The table below lists maximum zone-centre phonon frequency without LO shift, Poisson's ratio and bulk modulus for 9 crystals that contain molybdenum, all calculated with PET-OMat-S+D3(BJ) in UPET.

```
crystal         max. phonon at Γ, no LO shift (cm⁻¹)  Poisson's ratio  bulk modulus (GPa)
WMoTe4 (Cm)                                    277.2             0.22                50.0
Mo2TeSe3 (Cm)                                  336.1             0.25                57.2
WMo2Se6 (Cm)                                   336.8             0.24                55.1
W2MoSe2S4 (Cm)                                 424.5             0.23                55.8
Mo2TeSeS2 (Cm)                                 432.0             0.23                60.8
WMo2Si6 (C222)                                 437.0             0.23               223.3
WMo3Se2S6 (Cm)                                 447.1             0.24                56.1
WMo3S8 (Pmm2)                                  459.8             0.24                59.9
WMoO4 (Cm)                                     663.0             0.26               103.1
```

- In this set the maximum zone-centre phonon frequency without LO shift is highest for WMoO4 (663.0 cm⁻¹) and lowest for WMoTe4 (277.2 cm⁻¹).
- The maximum zone-centre phonon frequency without LO shift and the bulk modulus mostly rise together in this table.
- Against the trend, W2MoSe2S4 combines a higher maximum zone-centre phonon frequency without LO shift than Mo2TeSe3 (424.5 cm⁻¹ versus 336.1 cm⁻¹) with a lower bulk modulus (55.8 GPa versus 57.2 GPa).
- Likewise, WMo3Se2S6 has a higher maximum zone-centre phonon frequency without LO shift than Mo2TeSeS2 (447.1 cm⁻¹ compared with 432.0 cm⁻¹), while its bulk modulus is lower, at 56.1 GPa against 60.8 GPa.
- Split by whether they contain tellurium, the crystals give mean maximum zone-centre phonon frequencies without LO shift of 348.4 cm⁻¹ for the 3 that do and 461.4 cm⁻¹ for the others.
- Close in maximum zone-centre phonon frequency without LO shift at 432.0 cm⁻¹ and 437.0 cm⁻¹, Mo2TeSeS2 and WMo2Si6 stand well apart in bulk modulus, at 60.8 GPa and 223.3 GPa.